**The densities of states near the Fermi level of crystals of space group R-3m**

For 15 crystals of space group R-3m we have calculated the densities of states near the Fermi level with PBE, using FLEUR MaX-R8.1, and the results are collected in the following table. Before these calculations were made, the structures were relaxed with PBEsol, a different method. The mean atomic mass needs no calculation of this kind, since the formula determines it.

| crystal | DOS within 0.2 eV of the Fermi level (states/eV per atom) | mean atomic mass (u) |
|---|---|---|
| PtIr | 1.302 | 194 |
| TaVTe2 | 1.225 | 122 |
| IrRu | 0.889 | 147 |
| MnAl2CoPt4 | 0.793 | 119 |
| TaCu | 0.758 | 122 |
| GaCo | 0.743 | 64 |
| CoNiMo2Si2 | 0.660 | 61 |
| Ba2N | 0.651 | 96 |
| TiMo4N5 | 0.606 | 50 |
| VMoC2 | 0.558 | 43 |
| Mg2Ni3B | 0.478 | 39 |
| ZnCdTe2 | 0.450 | 108 |
| CoMoSi4 | 0.413 | 45 |
| LiMg | 0.407 | 16 |
| Zr2HfTi2N5 | 0.374 | 53 |

The highest density of states near the Fermi level in the table belongs to PtIr (1.302 states/eV per atom), the lowest to Zr2HfTi2N5 (0.374 states/eV per atom). On the whole, the mean atomic mass is higher where the density of states near the Fermi level is higher. This is a tendency, not a strict law. The tendency does not hold for Mg2Ni3B and Zr2HfTi2N5. Here the crystal with the higher density of states near the Fermi level, Mg2Ni3B (0.478 states/eV per atom against 0.374 states/eV per atom), has the lower mean atomic mass: 39 u against 53 u. The comparison of CoNiMo2Si2 with ZnCdTe2 likewise runs against the trend. The density of states near the Fermi level of CoNiMo2Si2 is higher (0.660 states/eV per atom versus 0.450 states/eV per atom), but its mean atomic mass of 61 u is lower than the 108 u of ZnCdTe2.